# Table: mean nearest-neighbour distance, minimum direct gap and formation energy of crystals that contain antimony

Below are mean nearest-neighbour distance, minimum direct gap and formation energy of 13 crystals that contain antimony. All values come from WC calculations run in GPAW 26.7.0.

| crystal | structure | mean nearest-neighbour distance (Å) | minimum direct gap (eV) | formation energy (eV/atom) |
|---|---|---|---|---|
| AlIn2Sb2P | I-4m2 | 2.621 | 0.22 | −0.12 |
| ScSbO4 | Cmmm | 1.995 | 1.66 | −2.41 |
| B2SbAs | R3m | 2.114 | 1.44 | 0.23 |
| Al3Sb2P | I-4m2 | 2.536 | 0.81 | −0.24 |
| Al4Sb2AsP | I-4 | 2.467 | 1.14 | −0.31 |
| LiMgSb | P6_3mc | 2.852 | 1.31 | −0.52 |
| NaMgSb | P4/nmm | 2.981 | 1.17 | −0.53 |
| Al3SbAs2 | P3m1 | 2.492 | 0.69 | −0.32 |
| Ga4Sb2AsP | I-4 | 2.465 | 0.41 | −0.22 |
| Mg3Sb2 | P-3m1 | 2.871 | 1.12 | −0.40 |
| Al3SbP2 | I-4m2 | 2.436 | 1.15 | −0.40 |
| Al3Sb2As | I-4m2 | 2.577 | 0.90 | −0.22 |
| Al2SbAs | P-4m2 | 2.532 | 0.64 | −0.27 |

Across these entries the minimum direct gap and the mean nearest-neighbour distance vary without a clear pattern between them.